The following table holds the change in volume per atom and distance to the site's neighbours of 10 point defects in crystals that contain molybdenum. All values come from calculations with PET-OMat-S in UPET.

| crystal | crystal structure | defect | change in volume (%) | mean distance to neighbours (Å) |
|---|---|---|---|---|
| W2MoN3 | P3m1 | 25% Zr | 4.25 | 2.1301 |
| HfMoCN | P3m1 | 25% Sn | 3.78 | 2.3262 |
| W3MoO12 | P4mm | Ta-doped, cell of 32 atoms | 0.63 | 1.9568 |
| ZrTi3Mo4Si8 | C2 | Nb-doped, cell of 32 atoms | 0.51 | 2.8378 |
| IrMo3 | Pm-3n | 12.5% Pt | 0.13 | 2.7987 |
| Zr3Ta3Mo2Si4 | Amm2 | W-doped, cell of 24 atoms | −0.09 | 3.0462 |
| MoPbO4 | I4_1/a | Nb-doped, cell of 24 atoms | −0.62 | 1.8894 |
| Mo3Te4 | R-3 | Mn-doped, cell of 28 atoms | −1.04 | 2.6845 |
| Sr2ZnMoO6 | I4/m | V-doped, cell of 40 atoms | −1.04 | 1.9125 |
| Mo | bcc | 12.5% Fe | −3.01 | 2.7096 |

W-doped Zr3Ta3Mo2Si4 has the largest distance to the site's neighbours in the table (3.0462 Å), and Nb-doped MoPbO4 has the smallest distance to the site's neighbours (1.8894 Å). For these crystals, knowing the distance to the site's neighbours tells us little about the change in volume per atom. The mean distance to the site's neighbours is 1.9196 Å among the 3 crystals that contain oxygen and 2.6476 Å among the others.